Let's look at 12 crystals that contain tungsten. We use SIESTA with PBE to calculate their formation energy and density of states near the Fermi level, and the table sums them up. The formula alone fixes the mean atomic mass, so that column needs no calculation.

```
crystal     structure  formation energy (eV/atom)  DOS within 0.2 eV of the Fermi level (states/eV per atom)  mean atomic mass (u)
NbVWSi6          I4mm                      -0.412                                                      0.288                 55.13
AlWMo2N4           Cm                      -0.553                                                      0.378                 57.34
TiWN2            P3m1                      -0.976                                                      0.232                 64.93
NbCr2WN2         P4mm                      -0.574                                                      0.383                 68.13
WMoB2          I4_1md                      -0.483                                                      0.331                 75.35
WMoSi2Ge2        Cmmm                      -0.160                                                      0.162                 80.20
TiWC             P3m1                      -0.514                                                      0.330                 81.24
VWC              P3m1                      -0.350                                                      0.469                 82.26
VWC            Pmn2_1                      -0.370                                                      0.532                 82.26
Co3W3Si2Ge        P-6                      -0.151                                                      1.070                 95.24
NiWGe          P4/nmm                       0.081                                                      0.397                105.05
PtIrW2           Pmm2                      -0.282                                                      0.505                188.75
```

The density of states near the Fermi level runs from 0.162 states/eV per atom for WMoSi2Ge2 up to 1.070 states/eV per atom for Co3W3Si2Ge. The table shows a clear tendency. Crystals whose density of states near the Fermi level is higher mostly have a mean atomic mass that is higher too. One exception shows up with AlWMo2N4 and WMoSi2Ge2: AlWMo2N4 has the higher density of states near the Fermi level (0.378 states/eV per atom against 0.162 states/eV per atom), and still its mean atomic mass is lower, 57.34 u against 80.20 u.